The band gaps of 12 crystals that contain selenium were calculated with BLYP in Quantum ESPRESSO, and the results are collected in the following table. Prior to these calculations, all structures were relaxed with r2SCAN. The mean atomic mass listed in the table is obtained from the formula and does not depend on the calculations.

```
crystal             band gap (eV)  mean atomic mass (u)
HgPb2Se3 (Immm)              0.00                 142.0
GeBi2Te2Se2 (R-3m)           0.00                 129.1
Pd3Bi2Se2 (C2/m)             0.00                 127.9
SnPb4Se2S3 (I4mm)            0.22                 120.2
CdPbSe2 (P3m1)               1.01                 119.4
PdTeSe (P3m1)                0.00                 104.3
CuBiSeO (P4/nmm)             0.32                  91.9
HfSiSe4 (I4_1/amd)           0.78                  87.1
Cd2SeS (P3m1)                0.65                  84.0
Cd2SeS (Cm)                  0.69                  84.0
Cd4SeS3 (Amm2)               0.76                  78.1
Zn2SeS (Cm)                  1.61                  60.4
```

A higher mean atomic mass is, for most entries, accompanied by a smaller band gap. This does not apply to every pair. CdPbSe2 has a higher mean atomic mass than Cd2SeS (P3m1) (119.4 u and 84.0 u) and nevertheless a larger band gap (1.01 eV and 0.65 eV). A further deviation concerns SnPb4Se2S3. Its mean atomic mass is higher than that of PdTeSe (120.2 u against 104.3 u), but its band gap is nevertheless larger, at 0.22 eV compared with 0.00 eV for PdTeSe. For SnPb4Se2S3 and CdPbSe2, the mean atomic mass is almost the same (120.2 u versus 119.4 u), whereas the band gap differs clearly (0.22 eV versus 1.01 eV). For the crystals that contain bismuth, 3 in number, the band gap averages 0.11 eV. The others average 0.64 eV.